The table below lists the maximum shift of a host atom and defect formation energy of 11 sulfur vacancies, all calculated with PET-OMAD-S in UPET.

<table>
<tr><th>crystal</th><th>crystal structure</th><th>defect</th><th>max. shift of a host atom (Å)</th><th>defect formation energy (eV)</th></tr>
<tr><td>Pt3Se4S2</td><td>C2/m</td><td>S vacancy, cell of 26 atoms</td><td>0.099</td><td>1.87</td></tr>
<tr><td>Zn2SeS</td><td>R3m</td><td>S vacancy, cell of 27 atoms</td><td>0.730</td><td>3.64</td></tr>
<tr><td>PbS2</td><td>I4/mcm</td><td>S vacancy, cell of 23 atoms</td><td>0.194</td><td>0.59</td></tr>
<tr><td>Pt2TeS</td><td>–</td><td>S vacancy, sheet, cell of 35 atoms</td><td>0.160</td><td>2.03</td></tr>
<tr><td>CuRh2S4</td><td>spinel</td><td>S vacancy, cell of 27 atoms</td><td>0.533</td><td>1.93</td></tr>
<tr><td>HfSiS</td><td>P4/nmm</td><td>S vacancy, cell of 23 atoms</td><td>0.056</td><td>3.57</td></tr>
<tr><td>Ge3TeSeS</td><td>P3m1</td><td>S vacancy, cell of 23 atoms</td><td>0.206</td><td>2.05</td></tr>
<tr><td>Cd2SeS</td><td>P3m1</td><td>S vacancy, cell of 35 atoms</td><td>0.876</td><td>2.76</td></tr>
<tr><td>InTlS2</td><td>R-3m</td><td>S vacancy, cell of 27 atoms</td><td>0.261</td><td>2.23</td></tr>
<tr><td>BaMo6S8</td><td>R-3</td><td>S vacancy (4-fold site), cell of 29 atoms</td><td>0.143</td><td>3.39</td></tr>
<tr><td>ZrHf2SeS5</td><td>–</td><td>S vacancy (site 1 of 3), sheet, cell of 35 atoms</td><td>0.415</td><td>2.79</td></tr>
</table>

Of all the entries, the S vacancy in Zn2SeS has the highest defect formation energy, at 3.64 eV, and the S vacancy in PbS2 has the lowest, at 0.59 eV. Plotting the defect formation energy against the maximum shift of a host atom for this set gives no clear pattern. We treat the defects as neutral, and the defect energies are given for exchange of atoms with the pure elements.